Calculation of mean nearest-neighbour distances for crystals that contain silicon

The mean nearest-neighbour distances of 10 crystals that contain silicon have been calculated with rSCAN, using VASP. The results are collected in the following table. Unlike the other columns, the mean atomic mass follows directly from the formula.

| crystal | structure | mean atomic mass (u) | mean nearest-neighbour distance (Å) |
|---|---|---|---|
| Pd3Pt3Si2Ge | Amm2 | 114.81 | 2.446 |
| NbW2Si4Ge2 | Fmm2 | 79.80 | 2.641 |
| LaNi2Si2 | I4/mmm | 62.49 | 2.499 |
| SiGe | NiAs type | 50.36 | 2.617 |
| HfV3Si8 | Amm2 | 46.33 | 2.459 |
| CoSi | P2_13 | 43.51 | 2.293 |
| Si7Ge | Pmm2 | 33.65 | 2.357 |
| SiGeO4 | Cmmm | 27.45 | 1.802 |
| TiSiO4 | Pmc2_1 | 23.32 | 1.677 |
| SiC | Iba2 | 20.05 | 1.753 |

Crystals with a larger mean nearest-neighbour distance tend to have a higher mean atomic mass as well. An exception is found in SiGe and Pd3Pt3Si2Ge: the mean nearest-neighbour distance of SiGe is larger (2.617 Å against 2.446 Å), yet its mean atomic mass is lower (50.36 u against 114.81 u). Although Pd3Pt3Si2Ge and HfV3Si8 have almost equal mean nearest-neighbour distances (2.446 Å and 2.459 Å), their mean atomic masses are clearly different, at 114.81 u and 46.33 u.